# Maximum shift of a host atom and outward shift of the neighbours across point defects in crystals that contain oxygen

Calculated values of maximum shift of a host atom and outward shift of the neighbours for 9 point defects in crystals that contain oxygen follow. All runs used MACE-MPA-0 in MACE 0.3.16.

| crystal | crystal structure | defect | max. shift of a host atom (Å) | mean outward shift of neighbours (Å) |
|---|---|---|---|---|
| ScInSi2O7 | C2 | O vacancy (site 1 of 4), cell of 32 atoms | 0.6 | -0.10 |
| BiVO4 | Pbcn | O vacancy (2-fold site), cell of 47 atoms | 1.0 | 0.17 |
| K2RuMoO6 | P4/mmm | K vacancy, cell of 29 atoms | 0.0 | 0.01 |
| BaTiO3 | R3m | Ba vacancy, cell of 34 atoms | 0.1 | 0.06 |
| HgSnCO | R3m | Hg vacancy, cell of 63 atoms | 0.2 | 0.23 |
| Sr2MnO4 | I4/mmm | O vacancy (next to 1 Mn), cell of 27 atoms | 0.2 | 0.20 |
| Hf2TiVO8 | Cm | Hf vacancy (site 1 of 2), cell of 35 atoms | 0.4 | 0.19 |
| Al2GaInO6 | R3 | In-on-Al antisite (site 1 of 2), cell of 40 atoms | 0.2 | 0.16 |
| Ga2O3 | C2/m | Ga vacancy (4-fold site), cell of 29 atoms | 0.3 | 0.04 |

The outward shift of the neighbours is largest for the Hg vacancy in HgSnCO (0.23 Å) and smallest for the O vacancy in ScInSi2O7 (-0.10 Å). Across these entries, maximum shift of a host atom and outward shift of the neighbours vary without a clear connection.